# Minimum direct gaps for a set of crystals of space group P3m1

For 11 crystals of space group P3m1, the minimum direct gaps were calculated with PBEsol using Elk 10.4.9. The results are collected in the following table. The geometries were not relaxed in these calculations but taken from an earlier relaxation with PBE. The mean atomic mass listed in the table is not a calculated result. It follows directly from the chemical formula.

```
crystal   minimum direct gap (eV)  mean atomic mass (u)
ScAlN2                      3.116                  25.0
Ga3AlN4                     2.094                  36.5
Al2AsP                      1.789                  40.0
LiCuCl2                     1.328                  35.3
Ga2CS                       0.951                  45.9
AlGaInP3                    0.905                  50.7
AlBSbAs                     0.785                  58.6
Al3SbAs2                    0.516                  58.8
Ga3As2P                     0.442                  65.0
Al2GaSb3                    0.320                  81.5
MgHgSe2                     0.181                  95.7
```

Crystals with a larger minimum direct gap tend to have a lower mean atomic mass. Comparing Ga3AlN4 with LiCuCl2 gives a counterexample. The minimum direct gap is larger for Ga3AlN4 (2.094 eV against 1.328 eV), while the mean atomic mass is higher (36.5 u against 35.3 u). The 3 crystals that contain antimony have a mean minimum direct gap of 0.540 eV, the remaining ones a mean of 1.351 eV.